# Computed mean nearest-neighbour distance, density and band gap of crystals that contain germanium

Here are 7 crystals that contain germanium with their mean nearest-neighbour distance, density and band gap, calculated with r2SCAN+D3(BJ)+SOC using the unnamed plane-wave code. Keep in mind that the mean atomic mass comes from the formula, not from the calculations.

| crystal | mean nearest-neighbour distance (Å) | density (g/cm³) | band gap (eV) | mean atomic mass (u) |
|---|---|---|---|---|
| PtGe2 (Pnnm) | 2.49 | 10.84 | 0.0 | 113 |
| Ti3Ta3SiGe2 (P-62m) | 2.57 | 10.05 | 0.0 | 96 |
| Ti3Nb3SiGe2 (P-62m) | 2.58 | 6.89 | 0.0 | 66 |
| Cu2HgGeS4 (I-42m) | 2.29 | 5.63 | 0.4 | 66 |
| Zr3Ti3SiGe2 (P-62m) | 2.67 | 6.17 | 0.0 | 66 |
| GeO2 (P4_2/mnm) | 1.87 | 6.27 | 2.6 | 35 |
| ZnBeGe2N4 (I-4) | 1.83 | 5.65 | 3.0 | 34 |

Looking at mean nearest-neighbour distance, Zr3Ti3SiGe2 comes out highest at 2.67 Å and ZnBeGe2N4 lowest at 1.83 Å. There is a tendency for a larger band gap to come with a smaller mean nearest-neighbour distance. Keep in mind that some of these crystals exist only on paper, and the calculations say nothing about whether each one can be made.